Here we look at 8 crystals of three elements. For each one the table gives minimum direct gap, effective electron mass and formation energy, calculated with r2SCAN using GPAW 26.7.0.

```
crystal          minimum direct gap (eV)  electron mass (mₑ)  formation energy (eV/atom)
AlGa2As3 (Cm)                       1.26                 0.1                       -0.51
Al4As3P (Pmm2)                      1.78                 0.3                       -0.66
Rb2ICl (P4/mmm)                     4.22                 0.3                       -1.99
Ca2PF (P-3m1)                       0.69                 0.3                       -2.03
Si3SnO8 (P3)                        4.25                 0.8                       -2.53
Rb2GeF6 (Fm-3m)                     7.22                 0.6                       -3.00
SrTiO3 (Imma)                       2.32                 0.6                       -3.44
Zr3HfO8 (Amm2)                      4.79                 0.9                       -3.74
```

Compare the columns for effective electron mass and formation energy. Where the effective electron mass is larger, the formation energy is mostly lower. The tendency does not hold everywhere. Take Si3SnO8 and SrTiO3. The effective electron mass of Si3SnO8 is 0.8 mₑ and that of SrTiO3 is 0.6 mₑ, so Si3SnO8 has the larger effective electron mass. Even so, the formation energy of Si3SnO8 is higher than that of SrTiO3, -2.53 eV/atom compared with -3.44 eV/atom. The formation energy is highest for AlGa2As3 (-0.51 eV/atom) and lowest for Zr3HfO8 (-3.74 eV/atom). For the formation energy, a mean of -3.24 eV/atom holds for the 3 crystals that contain oxygen, and a mean of -1.64 eV/atom for the others.